Calculated maximum atomic spin moment and degree of spin polarisation near the Fermi level of crystals of space group Pm-3m that contain nitrogen

We calculated the maximum atomic spin moment and degree of spin polarisation near the Fermi level of 16 crystals of space group Pm-3m that contain nitrogen with r2SCAN, using VASP, and collect the results here. The mean atomic mass is included for reference and follows from the formula, not from any calculation.

```
crystal  max. spin moment of an atom (μB)  mean atomic mass (u)  degree of spin polarisation (%)
Ti3VN4                              1.613                 31.32                             29.5
Ti3CrN4                             2.662                 31.45                              0.1
TiCr3N4                             2.783                 32.49                             21.0
Fe3NiN                              2.745                 48.05                             71.8
HfCr3N4                             2.873                 48.81                             17.9
Ni4N                                0.812                 49.76                             69.5
Co4N                                2.085                 49.95                             79.5
GaFe3N                              2.188                 50.25                             66.4
V3CdN                               1.200                 55.85                             22.9
Fe3RhN                              2.915                 56.89                             77.0
Mn3PdN                              3.706                 57.05                             67.0
Fe3PdN                              2.888                 57.59                             79.9
CdCo3N                              1.296                 60.64                             53.2
Co3PbN                              1.384                 79.60                             48.5
Hf3CrN4                             3.361                 80.44                             17.4
Gd3InN                              6.929                120.12                             50.8
```

Knowing the mean atomic mass of a crystal here tells you little about its degree of spin polarisation near the Fermi level. Averaged over the 4 crystals that contain chromium, the degree of spin polarisation near the Fermi level is 14.1 %. For the rest of the table it is 59.7 %. The crystals HfCr3N4 and Ni4N have nearly the same mean atomic mass, 48.81 u and 49.76 u, but clearly different values of degree of spin polarisation near the Fermi level, 17.9 % and 69.5 %.